# The band gaps of crystals of space group R3

This table collects calculated band gaps for 14 crystals of space group R3. The calculations were carried out in VASP with PBE0. Prior to the calculations reported here, each structure was relaxed with PBE. The column for mean atomic mass follows from the formula alone and did not need any calculation.

| crystal | mean atomic mass (u) | band gap (eV) |
|---|---|---|
| Li2TaNbO6 | 38.37 | 5.7 |
| AlGaIn2O6 | 42.23 | 4.2 |
| ScAl3O6 | 22.19 | 7.8 |
| LiTi2SbO6 | 32.04 | 4.1 |
| HfZn2GeO6 | 47.79 | 5.4 |
| ScIn3O6 | 48.54 | 4.2 |
| YSc2AlO6 | 30.18 | 7.0 |
| MgTi2CdO6 | 32.84 | 5.5 |
| LiTiSnSbO6 | 39.13 | 3.5 |
| Na3PH6O7 | 12.82 | 7.1 |
| Li2NbBiO6 | 41.18 | 3.5 |
| LiSn2SbO6 | 46.21 | 3.1 |
| AlFeBi2O6 | 59.68 | 3.9 |
| Na3TaH6O7 | 21.64 | 6.6 |

In most cases a larger band gap goes with a lower mean atomic mass. HfZn2GeO6 goes against this. Its band gap is larger than that of LiTiSnSbO6 (5.4 eV against 3.5 eV), yet its mean atomic mass is higher (47.79 u against 39.13 u). Likewise, ScIn3O6 has a larger band gap than Li2NbBiO6 (4.2 eV and 3.5 eV respectively), but the mean atomic mass of ScIn3O6 is higher, with 48.54 u against 41.18 u. Taking the 3 crystals that contain antimony on their own gives a mean band gap of 3.6 eV, while the rest of the table averages 5.5 eV. This type of calculation does not establish that every crystal listed can be made. Some of them exist only on paper.